I have now computed effective electron mass and band gap for 12 crystals of three elements with RPBE, running SIESTA 5.4.2, and the results are collected in the following table. I did not relax the structures in this step. They come from an earlier relaxation with PBE. I list the mean atomic mass for reference. It comes from the chemical formula, not from the calculations.

| crystal | structure | electron mass (mₑ) | band gap (eV) | mean atomic mass (u) |
|---|---|---|---|---|
| RuTeSe | Pmn2_1 | 0.7 | 0.490 | 102.55 |
| Cd5Se4S | R3m | 0.1 | 0.808 | 91.00 |
| Na2In2S3 | C2/m | 0.3 | 1.543 | 53.11 |
| W3MoO12 | P4 | 0.2 | 0.348 | 52.47 |
| AlIn3O6 | R3 | 0.2 | 1.625 | 46.74 |
| AlGaS3 | C2/m | 0.2 | 1.373 | 38.58 |
| NbAsO5 | P4/nmm | 0.5 | 3.047 | 35.40 |
| Mg5HgO6 | P2/m | 0.3 | 1.597 | 34.84 |
| ScGaO3 | C2/m | 0.5 | 3.447 | 32.54 |
| Al3InN4 | P3m1 | 0.3 | 1.499 | 31.47 |
| Mg5CdO6 | P2/m | 0.3 | 2.807 | 27.49 |
| Mg5ZnO6 | P2/m | 0.3 | 3.598 | 23.57 |

I find the largest band gap for Mg5ZnO6, at 3.598 eV, and the smallest band gap for W3MoO12, at 0.348 eV. Broadly, a crystal with a higher mean atomic mass has a smaller band gap in these results. The trend fails for AlIn3O6 and Al3InN4. AlIn3O6 leads in mean atomic mass, 46.74 u to 31.47 u, and yet its band gap of 1.625 eV is larger than the 1.499 eV of Al3InN4. For the series Mg5ZnO6 3.598 eV, Mg5CdO6 2.807 eV, Mg5HgO6 1.597 eV, in which a single element moves down its group, each step gives a smaller value of band gap. Averaged over the 7 crystals that contain oxygen, the band gap is 2.353 eV. For the rest it is 1.143 eV. Although NbAsO5 (35.40 u) and Mg5HgO6 (34.84 u) are nearly equal in mean atomic mass, they differ clearly in band gap, with 3.047 eV and 1.597 eV respectively.